## Table of density and volume per atom for crystals that contain oxygen

Calculated values of the density and volume per atom follow for 9 crystals that contain oxygen. The method is PBE+TS, and the program is VASP 6.6.1. Unlike the other columns, the mean atomic mass is fixed by the chemical formula.

```
crystal  structure  density (g/cm³)  mean atomic mass (u)  volume per atom (Å³)
CoO        WC type              6.8                 37.47                   9.2
CdO      rock salt              8.0                 64.20                  13.3
Sr3SnO       Pm-3m              5.4                 79.51                  24.5
BPO4           I-4              2.8                 17.63                  10.6
NaCrO2        R-3m              4.6                 26.75                   9.6
BiClO       P4/nmm              7.3                 86.81                  19.8
TiO2      P4_2/mnm              4.2                 26.62                  10.5
BaTiO3        P4mm              6.2                 46.64                  12.5
FeO      rock salt              6.1                 35.92                   9.7
```

- Highest value of volume per atom: Sr3SnO, 24.5 Å³. Lowest value: CoO, 9.2 Å³.
- Crystals with a higher mean atomic mass mostly have a larger volume per atom as well.
- Compare CoO with BPO4: the mean atomic mass is 37.47 u and 17.63 u, so CoO has the higher mean atomic mass. The volume per atom of CoO (9.2 Å³) is nevertheless smaller than that of BPO4 (10.6 Å³).